# Maximum gap near the Fermi level and outward shift of the neighbours for a set of aluminium vacancies in crystals that contain arsenic

Listed here are 9 aluminium vacancies in crystals that contain arsenic together with their maximum gap near the Fermi level and outward shift of the neighbours. The calculations used PBEsol as implemented in GPAW.

| crystal | crystal structure | defect | max. gap near the Fermi level (eV) | mean outward shift of neighbours (Å) |
|---|---|---|---|---|
| AlAs | Cmc2_1 | Al vacancy, −1% biaxial strain in the (10-10) plane, cell of 31 atoms | 1.2 | -0.28 |
| Al2AsP | R3m | Al vacancy (next to 1 As and 3 P), +1.2% biaxial strain in the (0001) plane, cell of 51 atoms | 1.2 | -0.16 |
| Al2GaAs3 | Imm2 | Al vacancy, cell of 29 atoms | 1.1 | -0.26 |
| Al5As3P2 | Cm | Al vacancy (site 2 of 5), cell of 29 atoms | 1.1 | -0.20 |
| Al6As5P | Pm | Al vacancy (site 2 of 6), cell of 23 atoms | 1.0 | -0.09 |
| Al4As3P | Amm2 | Al vacancy (next to 2 As and 2 P), cell of 31 atoms | 1.0 | -0.11 |
| Al5GaAs6 | Pmm2 | Al vacancy (site 1 of 3), cell of 23 atoms | 0.9 | -0.18 |
| Al3SbAs2 | P3m1 | Al vacancy (next to 4 As), cell of 23 atoms | 0.8 | -0.19 |
| Ga3AlAs4 | I-42m | Al vacancy, cell of 39 atoms | 0.6 | -0.31 |

A mean maximum gap near the Fermi level of 0.9 eV holds for the 3 crystals that contain gallium, against 1.1 eV for the rest. Outward shift of the neighbours does not follow maximum gap near the Fermi level in any clear way here.